Mean nearest-neighbour distance and work function for a set of films with (001) faces that contain tin

Below are 6 films with (001) faces that contain tin with their mean nearest-neighbour distance and work function, all calculated with PBE using SIESTA.

| crystal | crystal structure | film | mean nearest-neighbour distance (Å) | work function (eV) |
|---|---|---|---|---|
| Sn(001) | – | 8 Å, Sn at the surface | 3.116 | 3.78 |
| InSn4(001) | – | 8 Å, In at the surface | 3.096 | 3.61 |
| Sn4Sb(001) | – | 8 Å, Sb at the surface | 3.094 | 4.13 |
| Al4Ni3Sn2(001) | – | 12 Å, Sn at the surface | 2.611 | 4.38 |
| Ni3Sn2Sb2(001) | C2/m | 10.4 Å | 2.594 | 4.25 |
| SnSiO4(001) | P-42_1m | 11.9 Å | 1.877 | 5.17 |

Crystals with a larger mean nearest-neighbour distance mostly have a smaller work function. Sn(001) and InSn4(001) go against it. Although the mean nearest-neighbour distance of Sn(001) (3.116 Å) is larger than that of InSn4(001) (3.096 Å), its work function (3.78 eV) is larger than the 3.61 eV of InSn4(001).